Table of gap between filled and empty levels and defect formation energy for point defects in crystals that contain aluminium

Calculations with r2SCAN in GPAW 26.7.0 gave gap between filled and empty levels and defect formation energy for 10 point defects in crystals that contain aluminium, as tabulated below.

```
crystal      crystal structure                                                     defect  gap between filled and empty levels (eV)  defect formation energy (eV)
AlIn2N3                   P3m1          In-on-Al antisite (site 2 of 2), cell of 36 atoms                                     0.499                          2.20
AlGa3In2As6                 Cm          As-on-In antisite (site 2 of 2), cell of 24 atoms                                     0.183                          1.97
AlIn7Sb2As6                 Pm                 In vacancy (site 1 of 7), cell of 31 atoms                                     0.000                          3.58
AlInAs2                    R3m       As vacancy (next to 1 Al and 3 In), cell of 27 atoms                                     0.000                          2.84
AlBAs2              I2_12_12_1           B-on-As antisite (site 1 of 3), cell of 32 atoms                                     0.000                          2.58
Al3Ga2Sb5                 Imm2       Sb vacancy (next to 1 Al and 3 Ga), cell of 29 atoms                                     0.000                          3.61
AlGaInSb3                 P3m1                               Al vacancy, cell of 23 atoms                                     0.000                          2.58
Ti3Al                 P6_3/mmc                               Al vacancy, cell of 23 atoms                                     0.000                          4.17
Al5InSb6                    Pm                 Sb vacancy (site 5 of 6), cell of 23 atoms                                     0.000                          3.92
Al5SbAs3P                   Cm  Al vacancy (next to 1 As, 2 P and 1 Sb), cell of 29 atoms                                     0.000                          4.21
```

In most pairs of crystals, the one with the higher defect formation energy has the smaller gap between filled and empty levels. The In-on-Al antisite in AlIn2N3 and the As-on-In antisite in AlGa3In2As6 run against this tendency. The In-on-Al antisite in AlIn2N3 has the higher defect formation energy, 2.20 eV against 1.97 eV, yet its gap between filled and empty levels is larger: 0.499 eV against 0.183 eV. At the top of the defect formation energy range is the Al vacancy in Al5SbAs3P with 4.21 eV. At the bottom is the As-on-In antisite in AlGa3In2As6 with 1.97 eV. Of the crystals, 5 contain antimony. Their defect formation energy averages 3.58 eV, against 2.75 eV for the remainder. The defects are neutral. Their energies are for atoms exchanged with the pure elements.